Crystals of space group P-4m2: calculated net spin moment per atom, mean nearest-neighbour distance, formation energy and density

The net spin moment per atom, mean nearest-neighbour distance, formation energy and density of 6 crystals of space group P-4m2 were obtained from PBEsol calculations performed with VASP 6.6.1 and are collected in the table.

```
crystal     net moment per atom (μB)  mean nearest-neighbour distance (Å)  formation energy (eV/atom)  density (g/cm³)
Gd2O3                          2.800                                2.286                     -3.3698            7.561
Y2Fe2S3O3                      0.401                                2.134                     -1.5899            4.849
TaNbV2O8                       0.316                                1.972                     -2.6031            5.803
Mn2SO                          0.000                                2.047                     -1.0070            4.482
Y2MnFePb2                      1.009                                2.889                     -0.1243            8.641
Al2Co2NiAg                     0.495                                2.419                      0.3275            6.260
```

Where the density is higher, the mean nearest-neighbour distance is mostly larger too. Not every pair fits. For Gd2O3 the density is 7.561 g/cm³ and the mean nearest-neighbour distance is 2.286 Å. For Al2Co2NiAg they are 6.260 g/cm³ and 2.419 Å. The mean nearest-neighbour distance of Gd2O3 is smaller, although its density is higher.